Formation energy, effective electron mass and mean nearest-neighbour distance computed for crystals that contain tantalum

For 7 crystals that contain tantalum, the formation energy, effective electron mass and mean nearest-neighbour distance were calculated at the r2SCAN level using VASP. The results are collected in the following table.

| crystal | formation energy (eV/atom) | electron mass (mₑ) | mean nearest-neighbour distance (Å) |
|---|---|---|---|
| TaGaPt (half-Heusler) | -0.696 | 0.219 | 2.6069 |
| YTaNi2Sn2 (R3m) | -0.535 | 0.441 | 2.5485 |
| LiTaSe3 (R3c) | -0.932 | 0.467 | 2.4804 |
| TaAl2BiO8 (P2) | -2.572 | 0.647 | 1.9063 |
| Na2TaNbO6 (R3) | -2.861 | 0.752 | 2.0063 |
| TaAsO5 (C2/c) | -2.236 | 0.868 | 1.7545 |
| ScTaO4 (P2_1) | -3.477 | 2.237 | 2.0165 |

As a rule, though not without exception, a crystal with a higher formation energy has a smaller effective electron mass. The trend does not hold for every pair. YTaNi2Sn2 has the higher formation energy (-0.535 eV/atom against -0.696 eV/atom), yet its effective electron mass is larger than that of TaGaPt (0.441 mₑ against 0.219 mₑ).

Of all entries, YTaNi2Sn2 has the highest formation energy (-0.535 eV/atom) and ScTaO4 the lowest (-3.477 eV/atom). Averaged over the 4 crystals that contain oxygen, the formation energy is -2.787 eV/atom, compared with -0.721 eV/atom for the remaining crystals.